# Band gap and electron affinity across sheets that contain indium

The table lists the band gap and electron affinity of 7 sheets that contain indium, calculated with r2SCAN in VASP. We take the crystal structures from an earlier relaxation with PBEsol.

| crystal | band gap (eV) | electron affinity (eV) |
|---|---|---|
| In4Se5S | 0.72 | 5.77 |
| InSe | 2.14 | 4.14 |
| Ga2In4TeSe5 | 1.59 | 4.13 |
| GaIn2Se3 | 2.21 | 3.74 |
| InTe | 2.00 | 3.68 |
| ScInSb4Se8Br2 | 1.41 | 4.22 |
| InSb2Se4Br | 1.49 | 4.31 |

In4Se5S shows the smallest band gap, 0.72 eV, and GaIn2Se3 the largest, 2.21 eV. The table shows a tendency for the band gap to decrease as the electron affinity increases. Compare InSe with Ga2In4TeSe5: InSe has the larger electron affinity (4.14 eV versus 4.13 eV) but the larger band gap (2.14 eV versus 1.59 eV).